Calculations with PBEsol+D3(BJ) in VASP 6.6.1 supply the band gaps of the 6 crystals of space group I-42d gathered in the following table. Before these calculations, the structures were relaxed with another method, r2SCAN. The mean atomic mass in the table is not a result of the calculations but follows from the formula.

```
crystal	mean atomic mass (u)	band gap (eV)
AlInP2	50.9	1.58
BeSnAs2	69.4	0.68
AlInAs2	72.9	0.71
CdSnAs2	95.2	0.00
InAlSb2	96.3	0.48
GaCuTe2	97.1	0.29
```

Where the band gap is larger, the mean atomic mass is usually lower. Against this tendency, AlInAs2 has a larger band gap than BeSnAs2 (0.71 eV against 0.68 eV) but a higher mean atomic mass (72.9 u against 69.4 u). With 1.58 eV, AlInP2 has the largest band gap in the table, and CdSnAs2 has the smallest, at 0.00 eV. The 3 crystals that contain indium have a mean band gap of 0.92 eV, the others one of 0.32 eV.